For 10 crystals with the spinel structure, the volume per atom and formation energy given here were calculated with LDA, using CP2K.

```
crystal   volume per atom (Å³)  formation energy (eV/atom)
Co2NiS4                 13.544                     -0.7355
Ga2CdS4                 19.535                     -0.7222
Co2NiTe4                20.252                     -0.1404
ZnGa2O4                 10.187                     -2.0563
MgSc2S4                 20.713                     -1.9660
FeNi2Te4                20.568                     -0.0219
FeNi2S4                 13.744                     -0.6180
In2CdS4                 22.438                     -0.7324
Al2CdS4                 18.879                     -1.1349
MgIn2S4                 21.954                     -0.9399
```

In2CdS4 shows the largest volume per atom in the table (22.438 Å³), while the smallest belongs to ZnGa2O4 (10.187 Å³). No clear connection between the formation energy and the volume per atom can be seen among these crystals. For Al2CdS4 18.879 Å³, Ga2CdS4 19.535 Å³, In2CdS4 22.438 Å³, where a single element moves down its group, the volume per atom rises from each crystal to the next. Co2NiS4 and In2CdS4 differ little in formation energy (-0.7355 eV/atom and -0.7324 eV/atom) but clearly in volume per atom (13.544 Å³ and 22.438 Å³).